# Computed mean nearest-neighbour distance, minimum optical phonon frequency and elastic constant C11 of selected crystals of space group F-43m

Below are the mean nearest-neighbour distance, minimum optical phonon frequency and elastic constant C11 of 16 crystals of space group F-43m. They were calculated, not measured. The method was MACE-MPA-0, and the program was MACE 0.3.16.

```
crystal     mean nearest-neighbour distance (Å)  min. optical phonon at Γ (cm⁻¹)  C11 (GPa)
BaSrZrTiO6                               2.1849                           −73.53      285.4
TiNbRh4                                  2.6857                           −71.42      284.6
CoCuRePb                                 2.6942                            41.76      164.2
InCd2Pd                                  2.9559                            53.85       56.6
Co2AgSn                                  2.6985                            55.03      119.9
CuAgAuSn                                 2.8611                            78.93       78.2
AuPdPtSn                                 2.8366                            86.68      128.1
TiTaCuRu                                 2.7002                            91.24      177.3
Sc2InPd                                  2.9390                           107.46       94.1
NaLiTi4O8                                2.0283                           112.70      170.2
Sc4ZnCdO8                                2.0971                           115.84      195.0
ZnCrFeCo                                 2.5385                           119.44      125.8
Ni2PdSn                                  2.6491                           123.85      135.3
Li2InNi                                  2.6957                           140.93       73.5
CoNi2Sn                                  2.5631                           143.05      166.8
AlCoNiCu                                 2.4712                           164.33      169.0
```

The highest elastic constant C11 in the table belongs to BaSrZrTiO6, with 285.4 GPa. The lowest belongs to InCd2Pd, with 56.6 GPa. Crystals with a higher elastic constant C11 mostly have a smaller mean nearest-neighbour distance.

TiTaCuRu and ZnCrFeCo go against this tendency. TiTaCuRu has the higher elastic constant C11, 177.3 GPa against 125.8 GPa. Yet its mean nearest-neighbour distance is larger, 2.7002 Å against 2.5385 Å. A similar elastic constant C11 does not imply a similar mean nearest-neighbour distance. BaSrZrTiO6 has 285.4 GPa and TiNbRh4 has 284.6 GPa. The mean nearest-neighbour distances are 2.1849 Å and 2.6857 Å. The 4 crystals that contain titanium have a mean elastic constant C11 of 229.4 GPa. The others have a mean of 125.5 GPa.

In the table, a minus sign marks a frequency as imaginary. Any imaginary frequency means the structure is not stable as given.